We calculated the maximum shift of a host atom, defect formation energy and outward shift of the neighbours of 7 point defects in crystals that contain lanthanum. The method was LDA, and the program was the unnamed code.

| crystal | crystal structure | defect | max. shift of a host atom (Å) | defect formation energy (eV) | mean outward shift of neighbours (Å) |
|---|---|---|---|---|---|
| La2I3Cl3 | Amm2 | La vacancy (8-fold site), cell of 23 atoms | 1.540 | 8.20 | 0.0 |
| La7PdRuTe2 | Cm | La vacancy (site 7 of 7), cell of 32 atoms | 0.646 | 2.05 | 0.2 |
| LaCo2Ge | R-3m | Ge vacancy, cell of 31 atoms | 0.184 | 3.30 | -0.2 |
| La3LuO6 | Cm | O vacancy (site 5 of 6), cell of 29 atoms | 0.158 | 7.13 | 0.0 |
| La3YO6 | Cm | Y-on-La antisite (site 2 of 3), cell of 30 atoms | 0.130 | -0.33 | -0.1 |
| La2O3 | C2/m | O vacancy (4-fold site), −2.4% biaxial strain in the (10-10) plane, cell of 29 atoms | 0.105 | 7.06 | 0.1 |
| LaNiSi | I4_1md | La vacancy, cell of 29 atoms | 0.067 | 4.43 | 0.0 |

Of all crystals listed, the La vacancy in La7PdRuTe2 has the largest outward shift of the neighbours (0.2 Å). The Ge vacancy in LaCo2Ge has the smallest outward shift of the neighbours (-0.2 Å). Outward shift of the neighbours and defect formation energy show no clear relation in this table.

Defect energies are given for neutral defects. The reference for exchanged atoms is the pure elements.